Calculated surface energy, density of states near the Fermi level and work function of films with (11-20) faces

These are calculated values, not measured ones: surface energy, density of states near the Fermi level and work function for 18 films with (11-20) faces, computed with PBE using SIESTA.

| crystal | crystal structure | film | surface energy (J/m²) | DOS within 0.2 eV of the Fermi level (states/eV per atom) | work function (eV) |
|---|---|---|---|---|---|
| ZrHfC2(11-20) | R-3m | 8.3 Å | 3.5 | 0.41 | 3.22 |
| ZrHf3CN3(11-20) | R3m | 4.9 Å | 3.2 | 0.55 | 3.01 |
| HfTi3CN3(11-20) | R3m | 4.6 Å | 3.1 | 0.42 | 3.07 |
| Zr2CN(11-20) | R-3m | 6.6 Å | 3.1 | 0.52 | 2.71 |
| ZrHfN2(11-20) | P-6m2 | 9.5 Å | 2.6 | 0.50 | 3.20 |
| ZrHfNbN3(11-20) | P3m1 | 6.4 Å | 2.6 | 0.52 | 2.68 |
| MoP(11-20) | WC type | 11.4 Å | 2.4 | 0.72 | 4.51 |
| TaSiC2(11-20) | P6_3mc | 4.8 Å | 2.0 | 0.43 | 4.07 |
| ZrMoN2(11-20) | P-6m2 | 4.5 Å | 1.7 | 0.54 | 3.10 |
| Al3NiPt(11-20) | P3m1 | 8.3 Å | 1.6 | 0.35 | 4.48 |
| CoPdO2(11-20) | R-3m | 5.7 Å | 1.5 | 0.75 | 4.58 |
| CoNi2Si6(11-20) | P-3m1 | 3.8 Å | 1.5 | 0.43 | 4.45 |
| AgAu2Pd(11-20) | P-6m2 | 7.2 Å | 1.3 | 0.48 | 4.56 |
| In2CN(11-20) | R-3m | 8.4 Å | 1.2 | 0.48 | 4.32 |
| NaTiO2(11-20) | R-3m | 9.0 Å | 1.1 | 0.34 | 1.75 |
| TaWCO(11-20) | P3m1 | 4.5 Å | 0.8 | 0.42 | 4.26 |
| SrAlCdSi2(11-20) | P3m1 | 4.3 Å | 0.8 | 1.05 | 3.79 |
| K2Ba3Sr3(11-20) | R3m | 7.1 Å | 0.4 | 0.77 | 1.04 |

SrAlCdSi2(11-20) has the highest density of states near the Fermi level in the table at 1.05 states/eV per atom, and NaTiO2(11-20) the lowest density of states near the Fermi level at 0.34 states/eV per atom. Sorting by surface energy does not put the density of states near the Fermi level in any recognizable order.